The change in volume per atom, maximum atomic spin moment, gap between filled and empty levels and distance to the site's neighbours of 8 point defects in crystals that contain nitrogen were calculated with PBEsol in VASP 6.6.1 and are gathered in the table that follows.

| crystal | crystal structure | defect | change in volume (%) | max. spin moment of an atom (μB) | gap between filled and empty levels (eV) | mean distance to neighbours (Å) |
|---|---|---|---|---|---|---|
| GaAlN2 | Cm | Cd-doped, cell of 36 atoms | 2.478 | 0.127 | 0.00 | 2.17 |
| Y6ScAlN8 | C2/m | 12.5% C | 2.186 | 0.322 | 0.00 | 2.39 |
| SiGe2Sn3N8 | Pm | 12.5% C | 1.823 | 0.350 | 0.00 | 1.84 |
| AlN | wurtzite | 12.5% C, −0.5% biaxial strain in the (0001) plane | 1.598 | 0.312 | 0.00 | 1.94 |
| BaCSNCl | P2_1/m | 12.5% As | 1.417 | 0.354 | 0.71 | 1.70 |
| Sc5Al2N7 | I-4m2 | 7.14% C | 1.006 | 0.344 | 0.42 | 2.09 |
| BaSi6N8 | Imm2 | 6.25% C | 0.919 | 0.330 | 0.48 | 1.77 |
| Si2GeN4 | Pm | 4.17% C | 0.738 | 0.356 | 0.47 | 1.83 |

On the whole, the gap between filled and empty levels runs against the distance to the site's neighbours. Where the distance to the site's neighbours is larger, the gap between filled and empty levels is usually smaller. Not every pair follows it, however. For Sc5Al2N7 with 7.14% C the distance to the site's neighbours is 2.09 Å and for SiGe2Sn3N8 with 12.5% C it is 1.84 Å, so Sc5Al2N7 with 7.14% C has the larger distance to the site's neighbours, but its gap between filled and empty levels of 0.42 eV is larger than the 0.00 eV found for SiGe2Sn3N8 with 12.5% C.